## Table of films that contain oxygen with their ionisation energy, electron affinity and band gap

I calculated the ionisation energy, electron affinity and band gap for 10 films that contain oxygen with rSCAN, using VASP, and put the results in the table below. The atomic positions and cells were relaxed with PBEsol first, and the calculations here were run on those structures.

| crystal | crystal structure | film | ionisation energy (eV) | electron affinity (eV) | band gap (eV) |
|---|---|---|---|---|---|
| ZrO2(110) | I4_1/amd | 7.1 Å | 6.20 | 2.41 | 3.788 |
| HfO2(101) | P4_2/nmc | 11.7 Å | 7.17 | 2.44 | 4.729 |
| Sc2O3(0001) | P-3m1 | 22.2 Å | 7.25 | 3.15 | 4.102 |
| TiO2(001) | Pnma | 9.0 Å | 6.98 | 4.00 | 2.982 |
| SiO2(110) | I-42d | 8.8 Å | 8.57 | 4.35 | 4.228 |
| Ga3InO6(100) | – | 12 Å, In at the surface | 7.06 | 4.36 | 2.704 |
| V2Cd2O7(110) | C2/m | 10.9 Å | 7.58 | 4.61 | 2.966 |
| ZrSi3O8(100) | Cmmm | 9.1 Å | 7.21 | 4.70 | 2.504 |
| GeO2(100) | rutile | 6.6 Å | 8.95 | 6.05 | 2.898 |
| SnO2(100) | P4_2/mnm | 11.9 Å | 8.52 | 6.59 | 1.931 |

Going up in band gap, the electron affinity mostly goes down: a larger band gap tends to come with a smaller electron affinity. It doesn't hold for SiO2(110) and ZrO2(110). With 4.228 eV against 3.788 eV, SiO2(110) has the larger band gap of the two, yet its electron affinity (4.35 eV) is larger than that of ZrO2(110) (2.41 eV).